For 9 point defects in crystals that contain copper, the distance to the site's neighbours, density of states near the Fermi level and change in volume per atom given below were calculated with LDA in Quantum ESPRESSO 7.5.

```
crystal   crystal structure                                           defect  mean distance to neighbours (Å)  DOS within 0.4 eV of the Fermi level (states/eV per atom)  change in volume (%)
AlCuPt2              P4/mmm                       In-doped, cell of 32 atoms                            2.727                                                       0.21                 1.452
Ga2Cu                P4/mmm                                           25% Si                            2.592                                                       0.25                -0.663
Al2Cu                I4/mcm                                           25% Sb                            2.992                                                       0.31                10.636
CuS                    Cmcm                                          16.7% P                            2.194                                                       0.40                 0.132
CuO                P4_2/mmc                                            25% N                            1.867                                                       0.45                -1.511
AlNiCu2                P2/m  25% Au, +3.6% biaxial strain in the (010) plane                            2.598                                                       0.45                 3.933
Hf2Cu                I4/mmm  25% Zr, −0.8% biaxial strain in the (001) plane                            2.977                                                       0.62                 0.570
CuPt                   P3m1                                         16.7% Co                            2.584                                                       0.72                -0.395
Cu2Ru3Mo              P-6m2                                         16.7% Au                            2.739                                                       0.94                 2.154
```

Ordered by change in volume per atom, the crystals fall roughly into the same order of distance to the site's neighbours. Compared with Hf2Cu with 25% Zr, AlNiCu2 with 25% Au has a larger change in volume per atom (3.933 % against 0.570 %) but a smaller distance to the site's neighbours (2.598 Å against 2.977 Å), contrary to the trend. The smallest distance to the site's neighbours, 1.867 Å, belongs to CuO with 25% N, and the largest, 2.992 Å, to Al2Cu with 25% Sb.